### Table of ionisation energy and band gap for films with (100) faces that contain tin

Below are 7 films with (100) faces that contain tin. We calculated their ionisation energy and band gap with SCAN, using VASP 6.6.1. The crystal structures were relaxed beforehand with another method, PBE.

| crystal | crystal structure | film | ionisation energy (eV) | band gap (eV) |
|---|---|---|---|---|
| GeSnO4(100) | Pmn2_1 | 9.3 Å | 7.0 | 0.7 |
| SnSiO4(100) | P-42_1m | 9.1 Å | 7.8 | 2.3 |
| SnPbSe2(100) | P4/nmm | 6.5 Å | 4.7 | 0.6 |
| SiGe2Sn(100) | C2/m | 20.5 Å, H-capped | 4.4 | 0.2 |
| TiSnO4(100) | Cmmm | 10.0 Å | 7.9 | 1.3 |
| Sn2SeS(100) | Pmn2_1 | 8.2 Å | 5.3 | 1.1 |
| Si2Sn(100) | I-4m2 | 8.3 Å, H-capped | 4.7 | 1.0 |

Crystals with a larger band gap tend to have a higher ionisation energy as well. Compare SnSiO4(100) (band gap 2.3 eV, ionisation energy 7.8 eV) with TiSnO4(100) (band gap 1.3 eV, ionisation energy 7.9 eV). SnSiO4(100) has the larger band gap, yet the lower ionisation energy. 3 crystals in the table contain oxygen. Their mean band gap is 1.4 eV. For the others, the mean is 0.7 eV.